Summary of formation energy and effective hole mass for crystals that contain zinc

The following table gives the formation energy and effective hole mass of 15 crystals that contain zinc, as calculated in GPAW with PBEsol.

| crystal | formation energy (eV/atom) | hole mass (mₑ) |
|---|---|---|
| Zn2GaAgS4 (Pmn2_1) | −0.6678 | 0.43 |
| MgZn3Cd4Te8 (I-4m2) | −0.4316 | 0.18 |
| ZnCd3S4 (Cm) | −0.6724 | 0.34 |
| ZnBeS2 (P-4m2) | −0.9422 | 0.43 |
| MgZn4Hg3S8 (Pm) | −0.6442 | 0.34 |
| MgZn3Hg2Se6 (Cc) | −0.6011 | 0.16 |
| MgZnCd4Te4Se2 (P3m1) | −0.5330 | 0.20 |
| Zn5PbSe6 (P3m1) | −0.5738 | 0.41 |
| Zn3SnO4 (Cm) | −1.2770 | 1.60 |
| MgZnGe2O4 (P3m1) | −1.3322 | 1.22 |
| Zn3Cd3Te2Se3S (Cm) | −0.5390 | 0.20 |
| Na2ZnSnO4 (C222_1) | −1.5863 | 1.28 |
| Zn3Te2S (P3m1) | −0.4812 | 0.19 |
| K2ZnCdO3 (P2_1) | −1.2803 | 0.71 |
| MgZnSe2 (R3m) | −0.9218 | 0.30 |

In most cases, a higher formation energy goes together with a smaller effective hole mass. Comparing MgZnCd4Te4Se2 with MgZn3Hg2Se6 shows an exception. The formation energy of MgZnCd4Te4Se2 is higher (−0.5330 eV/atom against −0.6011 eV/atom), while its effective hole mass is larger (0.20 mₑ against 0.16 mₑ). The highest formation energy in the table belongs to MgZn3Cd4Te8 (−0.4316 eV/atom), and the lowest belongs to Na2ZnSnO4 (−1.5863 eV/atom).